The table lists the band gap, mean nearest-neighbour distance, density and formation energy of 13 crystals of space group Cmmm that contain oxygen, calculated with r2SCAN in VASP 6.6.1.

| crystal | band gap (eV) | mean nearest-neighbour distance (Å) | density (g/cm³) | formation energy (eV/atom) |
|---|---|---|---|---|
| Ba2Cl2O | 3.46 | 2.845 | 4.3 | -2.81 |
| ZrSi3O8 | 2.32 | 1.755 | 4.2 | -2.27 |
| TiC3O8 | 1.13 | 1.546 | 3.3 | -0.24 |
| Ta2CuO6 | 0.33 | 1.951 | 8.3 | -2.53 |
| Ti3VO8 | 0.26 | 1.937 | 4.3 | -3.17 |
| Ga4TeSeO4 | 0.00 | 2.226 | 6.4 | -1.01 |
| AlWO4 | 0.00 | 1.896 | 7.7 | -2.69 |
| TaVO4 | 0.00 | 1.987 | 7.4 | -2.92 |
| HfNb2Pb3O9 | 0.00 | 2.194 | 9.2 | -2.41 |
| Ta2PdO6 | 0.00 | 1.969 | 8.7 | -2.37 |
| Hf3NbO8 | 0.00 | 2.170 | 9.9 | -3.51 |
| ZrHf2NbO8 | 0.00 | 2.058 | 7.5 | -3.53 |
| MgHg3O4 | 0.00 | 2.223 | 10.6 | -0.86 |

In this table, the formation energy and the band gap vary largely independently of each other. Of the crystals in the table, TiC3O8 has the highest formation energy (-0.24 eV/atom) and ZrHf2NbO8 the lowest formation energy (-3.53 eV/atom). The mean formation energy is -3.15 eV/atom among the 3 crystals that contain hafnium and -2.09 eV/atom among the rest.